Results for crystals with the wurtzite structure: density, volume per atom and band gap

This table lists the density, volume per atom and band gap of 8 crystals with the wurtzite structure. All values were calculated with PBEsol in the unnamed plane-wave code.

| crystal | density (g/cm³) | volume per atom (Å³) | band gap (eV) |
|---|---|---|---|
| WC | 13.16 | 12.35 | 0.000 |
| LuSe | 7.52 | 28.05 | 0.000 |
| BSb | 6.20 | 17.74 | 0.727 |
| InP | 4.77 | 25.38 | 0.636 |
| GaP | 4.16 | 20.10 | 1.289 |
| BP | 3.01 | 11.54 | 0.825 |
| WP | 11.26 | 15.84 | 0.000 |
| AlP | 2.35 | 20.46 | 1.825 |

In most cases a higher density goes with a smaller band gap. BSb and InP break the pattern. BSb has the higher density, at 6.20 g/cm³ against 4.77 g/cm³. Its band gap, 0.727 eV, is larger than the 0.636 eV of InP.